## Crystals of space group P-3m1: calculated density and mean nearest-neighbour distance

Using PBEsol in VASP, we calculated the density and mean nearest-neighbour distance of 8 crystals of space group P-3m1, which the table below summarizes.

| crystal | density (g/cm³) | mean nearest-neighbour distance (Å) |
|---|---|---|
| Sr2GeTe3 | 5.350 | 3.175 |
| Sr2TiNbSe6 | 5.451 | 2.736 |
| Pt3SnTe8 | 9.347 | 2.727 |
| Al3CoRu2 | 7.507 | 2.513 |
| Si2Ge | 3.417 | 2.363 |
| Hf6CN5 | 13.901 | 2.247 |
| Ta2CN | 15.032 | 2.185 |
| HfMo2N3 | 11.025 | 2.163 |

Values of the density lie between 3.417 g/cm³, for Si2Ge, and 15.032 g/cm³, for Ta2CN. The density mostly decreases as the mean nearest-neighbour distance increases. The trend does not hold for Sr2TiNbSe6 and Si2Ge. Although the mean nearest-neighbour distance of Sr2TiNbSe6 is larger (2.736 Å compared with 2.363 Å), its density is higher, at 5.451 g/cm³ against 3.417 g/cm³.